The table lists 14 crystals of three elements. For each, the formation energy, minimum optical phonon frequency, elastic constant C12 and elastic constant C11 come from MACE-MPA-0 calculations run in MACE 0.3.16.

```
crystal             formation energy (eV/atom)  min. optical phonon at Γ (cm⁻¹)  C12 (GPa)  C11 (GPa)
Hf2Mo3N5 (I4/mmm)                      −0.8765                           −31.64      295.5     443.49
TiNbC2 (P-3m1)                         −0.3236                            84.59      170.4     401.61
AlCu2Ru (P4/mmm)                        0.0276                           150.23      158.5     133.86
NiRu4Si10 (I4/m)                       −0.4048                           117.22      129.2     229.83
NbSi6C7 (R3m)                          −0.1848                            82.24      126.4     390.07
VFe2N3 (P3m1)                          −0.3713                            67.95      122.5     171.47
MnGaFe (P6_3/mmc)                      −0.0836                           −77.81      111.1     267.66
ScIrSi3 (I4mm)                         −0.6419                            91.35      101.2     160.96
MgPbO3 (R3c)                           −1.7566                           118.05       93.5     223.44
Cu6PbSb (P4/mmm)                        0.1670                            38.74       75.6     129.70
Mn3Al5Ag2 (P4/mmm)                     −0.1902                            41.66       64.9     200.69
Zn2HgS3 (P6_3mc)                       −0.5557                            23.71       46.1      89.44
KRu2S6 (Fd-3m)                         −0.1936                           −92.67       40.5      51.43
Mg3Sb2P4 (P-43m)                       −0.1509                            91.16       40.1      65.26
```

- Crystals with a higher elastic constant C11 mostly have a higher elastic constant C12 as well, though not without exceptions.
- MnGaFe and AlCu2Ru go against this. The elastic constant C11 of MnGaFe is higher (267.66 GPa against 133.86 GPa), but its elastic constant C12 is lower (111.1 GPa against 158.5 GPa).
- Hf2Mo3N5 has the highest elastic constant C11 in the table (443.49 GPa). The lowest elastic constant C11 belongs to KRu2S6 (51.43 GPa).

In the phonon table, negative frequencies stand for imaginary ones. Where one appears, the structure is not stable in this form.